For 6 films that contain zinc we list here the mean nearest-neighbour distance, band gap and surface energy, which were obtained from calculations with PBE+D3(BJ), carried out in SIESTA 5.4.2.

| crystal | crystal structure | film | mean nearest-neighbour distance (Å) | band gap (eV) | surface energy (J/m²) |
|---|---|---|---|---|---|
| ZnCdTe2(11-20) | R3m | 9.0 Å | 2.6860 | 1.78 | 0.42 |
| ZnSe(10-10) | wurtzite | 6.9 Å | 2.4211 | 2.07 | 0.55 |
| ZnHgSeS(11-20) | P3m1 | 6.2 Å | 2.4158 | 1.85 | 0.46 |
| CdZnS2(11-20) | R3m | 4.0 Å | 2.3466 | 2.62 | 0.53 |
| MgZnO2(10-10) | R-3m | 3.5 Å | 2.0084 | 1.52 | 2.08 |
| ZnCdO2(11-20) | R3m | 10.1 Å | 2.0044 | 0.79 | 1.05 |

- The surface energy broadly moves against the mean nearest-neighbour distance, so that crystals whose mean nearest-neighbour distance is larger tend to have a surface energy that is lower.
- A departure from this tendency is seen for ZnSe(10-10) and ZnHgSeS(11-20). Of the two, ZnSe(10-10) has the larger mean nearest-neighbour distance, 2.4211 Å compared with 2.4158 Å, whereas its surface energy, 0.55 J/m², is higher than the 0.46 J/m² of ZnHgSeS(11-20).
- The surface energies range from 0.42 J/m² for ZnCdTe2(11-20) up to 2.08 J/m² for MgZnO2(10-10).